This table covers 7 crystals of space group I4/mcm. For each crystal it gives density of states near the Fermi level, mean nearest-neighbour distance and density. The values come from PBEsol calculations run in Quantum ESPRESSO.

| crystal | DOS within 0.2 eV of the Fermi level (states/eV per atom) | mean nearest-neighbour distance (Å) | density (g/cm³) |
|---|---|---|---|
| SrTaO3 | 0.24 | 2.151 | 8.130 |
| CsAgF3 | 0.21 | 2.322 | 5.764 |
| Ta2Co | 0.83 | 2.543 | 15.482 |
| RuSn2 | 0.66 | 2.774 | 9.768 |
| Zr2Rh | 1.36 | 2.777 | 8.228 |
| Zr2Al | 1.09 | 2.816 | 5.694 |
| RhPb2 | 0.54 | 2.883 | 13.284 |

The highest density in the table is that of Ta2Co, 15.482 g/cm³. The lowest is that of Zr2Al, 5.694 g/cm³. In this table, the density and the mean nearest-neighbour distance show no clear relation. CsAgF3 and Zr2Al have nearly the same density, 5.764 g/cm³ and 5.694 g/cm³. Their mean nearest-neighbour distance differs clearly, with 2.322 Å for CsAgF3 and 2.816 Å for Zr2Al.